## Point defects in crystals that contain nitrogen: substitution energy and density of states near the Fermi level

The table lists substitution energy and density of states near the Fermi level for 12 point defects in crystals that contain nitrogen. All values were calculated with r2SCAN in the unnamed code.

```
crystal	crystal structure	defect	substitution energy (eV)	DOS within 0.4 eV of the Fermi level (states/eV per atom)
HfN	NiAs type	O-doped, cell of 48 atoms	-1.44	0.2
Hf2TiN3	P2_1/m	O-doped, cell of 24 atoms	-1.07	0.4
MoN	P6_3mc	Cr-doped, cell of 32 atoms	0.24	0.4
TiN	rock salt	Lu-doped, cell of 32 atoms	0.56	0.4
Zr4HfN4	I4/m	Ta-doped, cell of 36 atoms	0.77	0.4
Ta2CN	Cmc2_1	S-doped, cell of 32 atoms	1.15	0.5
ZrHfN2	P-6m2	Ta-doped, cell of 36 atoms	1.46	0.2
Hf3TiN4	C2/m	B-doped, cell of 48 atoms	2.10	0.3
W2N3	–	C-doped, sheet, cell of 35 atoms	2.26	0.4
NbN	WC type	Sb-doped, cell of 36 atoms	5.78	0.1
VMoN2	P-6m2	Sb-doped, cell of 36 atoms	7.15	0.5
ZrN	rock salt	Sb-doped, cell of 32 atoms	7.26	0.3
```

Of all entries, Sb-doped ZrN has the highest substitution energy (7.26 eV) and O-doped HfN the lowest (−1.44 eV). Knowing the density of states near the Fermi level of a crystal here says little about its substitution energy. The mean substitution energy is 0.36 eV for the 5 crystals that contain hafnium and 3.49 eV for all others.

Only neutral defects are treated, and their energies refer to atoms exchanged with the pure elements.